Calculations with AM05 in VASP 6.6.1 give the electronic permittivity and band gap of 6 crystals that contain sulfur. The table collects the results. The geometries were not relaxed with the same method. They had been relaxed with r2SCAN in advance. The column for mean atomic mass is taken from the formula alone, not from the calculations.

| crystal | electronic relative permittivity | band gap (eV) | mean atomic mass (u) |
|---|---|---|---|
| CuCSN (P6_3mc) | 4.778 | 2.0 | 30.4 |
| Na3SbS4 (I-43m) | 4.735 | 2.0 | 39.9 |
| KNa2SbS4 (I-42m) | 4.346 | 2.1 | 41.9 |
| Sr2Li2SeSF2 (P4mm) | 3.972 | 3.3 | 42.3 |
| GaS (Pnnm) | 6.939 | 1.8 | 50.9 |
| Sr2Cu2SeSF2 (P4mm) | 5.765 | 1.4 | 56.4 |

- On the whole, the electronic permittivity is lower where the band gap is larger. This is a tendency, not a law.
- Not every pair follows this. GaS has a band gap of 1.8 eV, and Sr2Cu2SeSF2 one of 1.4 eV. The electronic permittivity of GaS is higher, however, at 6.939 compared with 5.765.
- Of all entries, GaS has the highest electronic permittivity (6.939). At the other end stands Sr2Li2SeSF2, with 3.972.